**Maximum zone-centre phonon frequency without LO shift, minimum optical phonon frequency and density for a set of crystals of space group R3m**

Listed here are 18 crystals of space group R3m together with their maximum zone-centre phonon frequency without LO shift, minimum optical phonon frequency and density. The calculations used HSE06 as implemented in the unnamed plane-wave code. Only the mean atomic mass is not calculated. It is fixed by the formula.

```
crystal     max. phonon at Γ, no LO shift (cm⁻¹)  mean atomic mass (u)  min. optical phonon at Γ (cm⁻¹)  density (g/cm³)
SiC                                       978.85                 20.05                              103            3.238
Al2In3P5                                  452.40                 55.33                               45            3.903
MgSnAsP                                   382.47                 62.23                               69            3.910
ScZnAsSe                                  273.29                 66.06                               45            4.221
CuGePS                                    426.01                 49.80                               77            4.372
ZnSnAsP                                   336.82                 72.50                               59            4.975
CdSnAsP                                   336.33                 84.25                               50            5.144
GaIn3Sb2P2                                346.10                 89.96                               33            5.210
ZnInAsSe                                  234.70                 83.52                               50            5.321
Ti7TaC4                                   761.13                 47.01                              166            5.887
ZnBiAsSe                                  230.56                107.06                               30            5.908
GeTe                                      156.40                100.11                              107            6.028
BaNiCu2                                   216.60                 80.78                               42            6.367
ZnTlAsSe                                  218.09                105.91                               41            6.507
V2GaC                                     707.74                 45.90                              128            6.609
CdSnPb2Se4                                161.31                120.18                               30            7.341
BiSb                                      139.76                165.37                              108            8.143
BaNiIr2                                   235.49                145.12                               45           10.814
```

Crystals with a higher mean atomic mass mostly have a lower maximum zone-centre phonon frequency without LO shift. Compare BaNiIr2 with GeTe. BaNiIr2 has the higher mean atomic mass, 145.12 u against 100.11 u, and still its maximum zone-centre phonon frequency without LO shift of 235.49 cm⁻¹ is higher than the 156.40 cm⁻¹ of GeTe. The mean maximum zone-centre phonon frequency without LO shift is 815.91 cm⁻¹ among the 3 crystals that contain carbon and 276.42 cm⁻¹ among the others. Of all entries, SiC has the highest maximum zone-centre phonon frequency without LO shift (978.85 cm⁻¹) and BiSb the lowest (139.76 cm⁻¹).